Calculated electron affinity and ionisation energy of films with (100) faces

We calculated the electron affinity and ionisation energy of 10 films with (100) faces with r2SCAN+D3(BJ), using VASP, and collect the results here. Structure relaxation had been done separately, with r2SCAN.

| crystal | crystal structure | film | electron affinity (eV) | ionisation energy (eV) |
|---|---|---|---|---|
| SiO2(100) | C222_1 | 13.0 Å | 4.53 | 7.1 |
| In2O3(100) | C2/m | 17.4 Å | 5.25 | 6.5 |
| Cd3Se2S(100) | I-4m2 | 8.6 Å | 4.21 | 6.0 |
| CdHgS2(100) | Pca2_1 | 10.8 Å | 4.57 | 6.0 |
| AlInP2(100) | P-4m2 | 18.0 Å | 4.16 | 5.5 |
| Zn3TeSeS(100) | Imm2 | 8.1 Å | 3.53 | 5.5 |
| Al2GaSb2As(100) | Imm2 | 8.6 Å | 4.02 | 5.2 |
| Al2InSb3(100) | Imm2 | 8.9 Å | 3.94 | 5.0 |
| NaZnSb(100) | P4/nmm | 11.0 Å | 3.48 | 3.7 |
| NaAlSi(100) | P4/nmm | 12.3 Å | 3.27 | 3.4 |

On the whole, a higher ionisation energy goes with a larger electron affinity, but not in every case. Compare Zn3TeSeS(100) and Al2GaSb2As(100). The ionisation energy is higher for Zn3TeSeS(100) (5.5 eV against 5.2 eV), but the electron affinity of Zn3TeSeS(100) is smaller (3.53 eV against 4.02 eV), contrary to the trend. In this table, SiO2(100) has the highest ionisation energy, at 7.1 eV, and NaAlSi(100) the lowest, at 3.4 eV. The mean ionisation energy is 4.6 eV for the 3 crystals that contain antimony and 5.7 eV for all others.